Computed band gap and mean nearest-neighbour distance, crystals that contain aluminium

The table lists the band gap and mean nearest-neighbour distance of 8 crystals that contain aluminium, calculated with revM06 in VASP 6.6.1. Only the mean atomic mass is taken from the formula. The calculations do not supply it.

| crystal | mean atomic mass (u) | band gap (eV) | mean nearest-neighbour distance (Å) |
|---|---|---|---|
| AlAuTe2 (I-42d) | 120 | 2.71 | 2.65 |
| AlAgTe2 (I-42d) | 98 | 3.58 | 2.67 |
| LaAlS3 (cubic perovskite) | 52 | 1.99 | 2.53 |
| LaAlO3 (cubic perovskite) | 43 | 6.77 | 2.05 |
| AlGa3O6 (R3) | 33 | 7.59 | 1.89 |
| AlGaO3 (R3c) | 29 | 8.26 | 1.87 |
| Al3GaO6 (R3) | 25 | 9.23 | 1.86 |
| Al2O3 (R-3c) | 20 | 10.64 | 1.85 |

As a tendency, the mean nearest-neighbour distance is larger where the mean atomic mass is higher. An exception: AlAuTe2 has a higher mean atomic mass than AlAgTe2 (120 u against 98 u), and still its mean nearest-neighbour distance of 2.65 Å is smaller than that of AlAgTe2, 2.67 Å.